## Calculated minimum direct gap, ionisation energy and electron affinity for sheets that contain tellurium

Below are the minimum direct gap, ionisation energy and electron affinity for 9 sheets that contain tellurium. All values come from PBE calculations that I ran in GPAW. Before these calculations, all structures had been relaxed with rev-vdW-DF2.

```
crystal                       form  minimum direct gap (eV)  ionisation energy (eV)  electron affinity (eV)
WMoTe4                    2 layers                     1.02                   4.729                   3.739
GaTe                      2 layers                     1.24                   4.876                   3.952
SnSb2Te4   turned 180°, Te over Te                     0.67                   4.808                   4.246
MoTe2                     4 layers                     1.01                   4.744                   3.933
WTe2                      3 layers                     1.05                   4.605                   3.679
PbSb2Te4              single layer                     1.02                   5.118                   4.289
GeBi2Te4      parallel, Te over Te                     1.04                   4.860                   3.904
Sb4Te3Se3             single layer                     0.99                   4.947                   4.294
CdPTe3                    2 layers                     0.63                   4.964                   4.353
```

- Sorting the table by minimum direct gap puts most crystals in roughly the reverse order by electron affinity, so a larger minimum direct gap usually means a smaller electron affinity.
- One exception is GaTe: its minimum direct gap is larger than that of WMoTe4 (1.24 eV against 1.02 eV), yet its electron affinity is larger (3.952 eV against 3.739 eV).
- I find the largest minimum direct gap for GaTe, 1.24 eV, and the smallest minimum direct gap for CdPTe3, 0.63 eV.